Using UPET 0.3.1 with PET-MAD-S 1.6, Poisson's ratio, formation energy and longitudinal speed of sound were computed for 9 crystals that contain titanium, and these values make up the table below.

| crystal | structure | Poisson's ratio | formation energy (eV/atom) | longitudinal speed of sound (km/s) |
|---|---|---|---|---|
| TiW2MoSi5 | Cm | 0.24 | -0.3128 | 6.502 |
| ZrTiMoSi6 | P2 | 0.19 | -0.4473 | 7.838 |
| Ti3TaSi4 | Pm | 0.22 | -0.7379 | 6.824 |
| TiNbC2 | P4/mmm | 0.21 | -0.8966 | 8.751 |
| TiMoN | I-4m2 | 0.29 | -0.9612 | 7.276 |
| TiC | rock salt | 0.21 | -1.0473 | 9.994 |
| Y2TiAlN4 | P-42m | 0.34 | -1.5581 | 6.987 |
| TiZnCl6 | R-3 | 0.23 | -1.5642 | 4.462 |
| HfTi2TaN4 | Pmm2 | 0.18 | -1.7583 | 6.921 |

At the top of the range stands TiW2MoSi5, with a formation energy of -0.3128 eV/atom. At the bottom stands HfTi2TaN4, with -1.7583 eV/atom. For this set, knowing longitudinal speed of sound tells us little about formation energy. Among the crystals, 3 contain silicon. Their mean formation energy is -0.4993 eV/atom, while that of the others is -1.2976 eV/atom.